**Defect formation energy and density of states near the Fermi level for nitrogen vacancies**

Below are 11 nitrogen vacancies with their defect formation energy and density of states near the Fermi level. All values are calculated: PBEsol, run in VASP 6.6.1.

| crystal | crystal structure | defect | defect formation energy (eV) | DOS within 0.4 eV of the Fermi level (states/eV per atom) |
|---|---|---|---|---|
| Ta4NbN5 | P-6m2 | N vacancy (site 3 of 3), cell of 39 atoms | 5.2 | 0.17 |
| TaNb2N3 | P-62m | N vacancy, cell of 35 atoms | 4.9 | 0.20 |
| ZrHfN2 | P4/mmm | N vacancy (next to 4 Hf and 2 Zr), cell of 31 atoms | 3.6 | 0.33 |
| Zr3HfN4 | C2/m | N vacancy (next to 1 Hf and 5 Zr), cell of 31 atoms | 3.5 | 0.33 |
| Zr3Hf3CN5 | P2/m | N vacancy (site 3 of 3), cell of 23 atoms | 3.4 | 0.30 |
| YSc5N6 | P-3m1 | N vacancy (site 2 of 3), cell of 35 atoms | 3.2 | 0.14 |
| TiN | Immm | N vacancy, +1% biaxial strain in the (110) plane, cell of 31 atoms | 2.9 | 0.41 |
| Zr2Ti2CN3 | R3m | N vacancy (next to 6 Ti), cell of 31 atoms | 2.7 | 0.33 |
| TaW2N3 | R32 | N vacancy, cell of 23 atoms | 1.3 | 0.36 |
| Ti2N | P4_2/mnm | N vacancy, cell of 23 atoms | 0.3 | 0.62 |
| ScCu2N2Cl | P-6m2 | N vacancy, cell of 23 atoms | −0.8 | 0.53 |

The density of states near the Fermi level and the defect formation energy tend to move in opposite directions here. Compare the N vacancy in ZrHfN2 and the N vacancy in YSc5N6. The density of states near the Fermi level of the N vacancy in ZrHfN2 is higher (0.33 states/eV per atom against 0.14 states/eV per atom), but its defect formation energy, 3.6 eV, is higher than that of the N vacancy in YSc5N6, 3.2 eV. The defect formation energy ranges from −0.8 eV for the N vacancy in ScCu2N2Cl to 5.2 eV for the N vacancy in Ta4NbN5.